## Mean nearest-neighbour distance, band gap and longitudinal speed of sound across crystals that contain selenium

The table holds calculated mean nearest-neighbour distance, band gap and longitudinal speed of sound for 11 crystals that contain selenium. All runs used PBEsol in Quantum ESPRESSO.

| crystal | mean nearest-neighbour distance (Å) | band gap (eV) | longitudinal speed of sound (km/s) |
|---|---|---|---|
| Ca2SeS (P4/mmm) | 2.88 | 2.00 | 5.682 |
| YHSe (P-6m2) | 2.43 | 1.36 | 5.622 |
| Mg2SeS (P-4m2) | 2.49 | 2.71 | 5.221 |
| Zn2BeSe2S (Imm2) | 2.29 | 2.01 | 5.111 |
| Ca3GeSe4 (Pm-3m) | 2.90 | 0.72 | 4.795 |
| Zn4TeSe3 (P-43m) | 2.47 | 0.99 | 4.209 |
| InAgSe2 (R-3m) | 2.79 | 0.00 | 3.717 |
| Pb3SeS2 (P-3m1) | 2.97 | 0.17 | 3.551 |
| MgCd2Te2Se (Cm) | 2.67 | 0.97 | 3.461 |
| GaHgSbSe (R3m) | 2.55 | 0.00 | 3.452 |
| HgSe (wurtzite) | 2.66 | 0.00 | 2.947 |

Crystals with a larger band gap mostly have a higher longitudinal speed of sound as well, though not in every case. Mg2SeS and Ca2SeS do not fit the tendency. With 2.71 eV against 2.00 eV, Mg2SeS has the larger band gap, while its longitudinal speed of sound of 5.221 km/s is lower than the 5.682 km/s of Ca2SeS. I find the highest longitudinal speed of sound for Ca2SeS (5.682 km/s) and the lowest for HgSe (2.947 km/s). Mean longitudinal speed of sound: 4.891 km/s for the 4 crystals that contain sulfur, 4.029 km/s for all others.